We calculate the basal-plane lattice thermal conductivity at 300 K and maximum zone-centre phonon frequency without LO shift of 6 crystals of two elements with r2SCAN in the unnamed code and collect the values in the table below.

| crystal | structure | basal-plane lattice thermal conductivity at 300 K (W/(m K)) | max. phonon at Γ, no LO shift (cm⁻¹) |
|---|---|---|---|
| Ga2Se3 | I4_1md | 3 | 304.14 |
| CdSe | wurtzite | 8 | 184.03 |
| Si7Sn | R3m | 63 | 500.81 |
| InN | R3m | 88 | 588.69 |
| MgS | P4_2/mnm | 18 | 367.97 |
| BaO | P6_3/mmc | 6 | 252.01 |

The table shows a tendency for the maximum zone-centre phonon frequency without LO shift to increase with the basal-plane lattice thermal conductivity at 300 K. CdSe and Ga2Se3 go against this tendency: CdSe has the higher basal-plane lattice thermal conductivity at 300 K (8 W/(m K) against 3 W/(m K)), yet its maximum zone-centre phonon frequency without LO shift is lower (184.03 cm⁻¹ against 304.14 cm⁻¹). CdSe shows the lowest maximum zone-centre phonon frequency without LO shift, 184.03 cm⁻¹, and InN the highest, 588.69 cm⁻¹.